### Calculated minimum direct gaps of crystals that contain fluorine

For 9 crystals that contain fluorine, the minimum direct gaps were computed with G0W0@PBE using ABINIT 10.8.3, and the results are collected in the following table. The crystal structures used here had previously been relaxed with PBEsol. Mean atomic masses were derived from the formulas and are not outputs of the calculations.

| crystal | structure | mean atomic mass (u) | minimum direct gap (eV) |
|---|---|---|---|
| ScF3 | ReO3 type | 25.5 | 11.6 |
| MgF2 | rutile | 20.8 | 11.4 |
| NaF | rock salt | 21.0 | 10.7 |
| SrHF | half-Heusler | 35.9 | 7.7 |
| SrPbF4 | P4/mmm | 61.8 | 7.4 |
| LaOF | half-Heusler | 58.0 | 7.3 |
| ZnF2 | rutile | 34.5 | 6.9 |
| PbClF | P4/nmm | 87.2 | 5.4 |
| AgBiF4 | Cmmm | 65.5 | 4.1 |

The smallest minimum direct gap was calculated for AgBiF4, 4.1 eV, whereas ScF3 reaches the largest minimum direct gap in the set, 11.6 eV. An inverse relation between mean atomic mass and minimum direct gap is observed: a higher mean atomic mass mostly goes with a smaller minimum direct gap. A counterexample is SrPbF4, whose mean atomic mass (61.8 u) is higher than that of ZnF2 (34.5 u) but whose minimum direct gap (7.4 eV) is larger than the value for ZnF2 (6.9 eV).